**Computed electron affinity, ionisation energy, surface energy and band gap for films that contain silicon**

We calculated the electron affinity, ionisation energy, surface energy and band gap of 12 films that contain silicon. The method was PBEsol. The calculations ran in VASP.

```
crystal          crystal structure    film  electron affinity (eV)  ionisation energy (eV)  surface energy (J/m²)  band gap (eV)
Si2GeC(100)                 Pmn2_1   9.7 Å                     4.6                    4.90                  0.724          0.317
MgSiP2(010)                 Pna2_1  12.1 Å                     4.0                    5.63                  0.748          1.639
ZnSiAs2(110)                 I-42d   7.9 Å                     4.6                    5.10                  0.750          0.538
TiSiO4(100)                   Cmmm  15.6 Å                     6.6                    7.52                  0.862          0.917
Li2SiO3(110)                Cmc2_1  14.0 Å                     1.5                    5.87                  0.986          4.393
ZrSiO4(001)                 I4_1/a  10.5 Å                     3.3                    7.45                  1.094          4.138
ZrTiSi2Ge2(100)                 C2   4.4 Å                     4.3                    4.30                  1.492          0.000
SiGeN2O(001)                  P2_1  19.2 Å                     3.7                    6.54                  1.592          2.791
HfSiO4(110)                  F-43m  11.7 Å                     4.6                    5.53                  1.595          0.928
HfSiC2(11-20)                  R3m   6.6 Å                     3.0                    3.86                  1.718          0.825
LiSi2N3(110)                Cmc2_1   9.2 Å                     1.9                    5.58                  1.807          3.654
Si2SnN4(010)                P2_1/m   7.6 Å                     5.5                    5.66                  2.065          0.166
```

Compare the band gap with the electron affinity. Where the band gap is larger, the electron affinity tends to be smaller. Not every pair follows the trend. For TiSiO4(100), the band gap is 0.917 eV and the electron affinity is 6.6 eV. For ZrTiSi2Ge2(100), they are 0.000 eV and 4.3 eV. So TiSiO4(100) has the larger band gap but the larger electron affinity. The largest electron affinity in the table belongs to TiSiO4(100), at 6.6 eV. The smallest belongs to Li2SiO3(110), at 1.5 eV.